The table lists the outward shift of the neighbours and maximum shift of a host atom of 12 point defects in crystals that contain molybdenum, as calculated with PET-MAD-S 1.6 in UPET 0.3.1.

```json
[
  {"crystal": "RuMoN2", "crystal structure": "P6_3/mmc", "defect": "Mo vacancy, cell of 31 atoms", "mean outward shift of neighbours (Å)": 0.1, "max. shift of a host atom (Å)": 0.44},
  {"crystal": "WMoC2", "crystal structure": "Pmm2", "defect": "W vacancy, cell of 31 atoms", "mean outward shift of neighbours (Å)": 0.1, "max. shift of a host atom (Å)": 0.09},
  {"crystal": "Ti3MoN2", "crystal structure": "Imm2", "defect": "Mo-on-Ti antisite (site 3 of 3), −3% biaxial strain in the (001) plane, cell of 30 atoms", "mean outward shift of neighbours (Å)": 0.1, "max. shift of a host atom (Å)": 0.06},
  {"crystal": "TiAl6Mo", "crystal structure": "C2/m", "defect": "Al vacancy (next to 8 Al, 2 Mo and 2 Ti), cell of 23 atoms", "mean outward shift of neighbours (Å)": 0.0, "max. shift of a host atom (Å)": 0.11},
  {"crystal": "W3Mo5N8", "crystal structure": "Pm", "defect": "W-on-Mo antisite (site 2 of 5), cell of 32 atoms", "mean outward shift of neighbours (Å)": 0.0, "max. shift of a host atom (Å)": 0.05},
  {"crystal": "W2MoSi6", "crystal structure": "Fmmm", "defect": "Si vacancy (next to 3 Mo, 5 Si and 2 W), cell of 26 atoms", "mean outward shift of neighbours (Å)": 0.0, "max. shift of a host atom (Å)": 0.15},
  {"crystal": "ZrMo2", "crystal structure": "cubic Laves", "defect": "Mo vacancy, cell of 23 atoms", "mean outward shift of neighbours (Å)": 0.0, "max. shift of a host atom (Å)": 0.06},
  {"crystal": "NbW2Mo", "crystal structure": "C2/m", "defect": "W vacancy, cell of 31 atoms", "mean outward shift of neighbours (Å)": 0.0, "max. shift of a host atom (Å)": 0.08},
  {"crystal": "OsMo3", "crystal structure": "Pm-3n", "defect": "Mo vacancy, cell of 31 atoms", "mean outward shift of neighbours (Å)": 0.0, "max. shift of a host atom (Å)": 0.17},
  {"crystal": "RhMo", "crystal structure": "R-3m", "defect": "Rh vacancy, −1% biaxial strain in the (0001) plane, cell of 31 atoms", "mean outward shift of neighbours (Å)": 0.0, "max. shift of a host atom (Å)": 0.03},
  {"crystal": "AgMo3", "crystal structure": "P2/m", "defect": "Ag-on-Mo antisite (14-fold site), cell of 24 atoms", "mean outward shift of neighbours (Å)": 0.0, "max. shift of a host atom (Å)": 0.11},
  {"crystal": "W3MoSi8", "crystal structure": "Cmmm", "defect": "W vacancy (site 1 of 2), cell of 23 atoms", "mean outward shift of neighbours (Å)": 0.0, "max. shift of a host atom (Å)": 0.04}
]
```

A maximum shift of a host atom of 0.44 Å is calculated for the Mo vacancy in RuMoN2, the largest value in the table. The smallest, 0.03 Å, belongs to the Rh vacancy in RhMo. Sorting by the outward shift of the neighbours does not bring the maximum shift of a host atom into any recognisable order.